## Table of degree of spin polarisation near the Fermi level and mean nearest-neighbour distance for crystals of three elements

We ran r2SCAN-L calculations in VASP for 9 crystals of three elements. The table shows the resulting degree of spin polarisation near the Fermi level and mean nearest-neighbour distance.

\begin{tabular}{lrr}
\hline
crystal & degree of spin polarisation (\%) & mean nearest-neighbour distance (Å) \\
\hline
Co2ReGe (Heusler) & 23.3 & 2.5544 \\
CaMnO2 (P4/mmm) & 25.5 & 2.0715 \\
Co6PdRu (Pmm2) & 46.6 & 2.4642 \\
CaNiO2 (P4/mmm) & 51.9 & 2.0308 \\
FeNiPt2 (P4/mmm) & 57.9 & 2.6636 \\
Co6NiPd (Pmm2) & 70.2 & 2.4591 \\
CaCrO2 (P4/mmm) & 75.0 & 2.0896 \\
MnCo2Ge (Heusler) & 94.2 & 2.4707 \\
CrCo2Ge (Heusler) & 98.5 & 2.4721 \\
\hline
\end{tabular}

Of all crystals in the table, CrCo2Ge has the highest degree of spin polarisation near the Fermi level (98.5 %). Co2ReGe has the lowest degree of spin polarisation near the Fermi level (23.3 %). Plot degree of spin polarisation near the Fermi level against mean nearest-neighbour distance for these crystals. The points show no clear pattern. The mean nearest-neighbour distance of Co6PdRu is 2.4642 Å. That of CrCo2Ge is 2.4721 Å, almost the same. Still, their degree of spin polarisation near the Fermi level values differ clearly: 46.6 % and 98.5 %.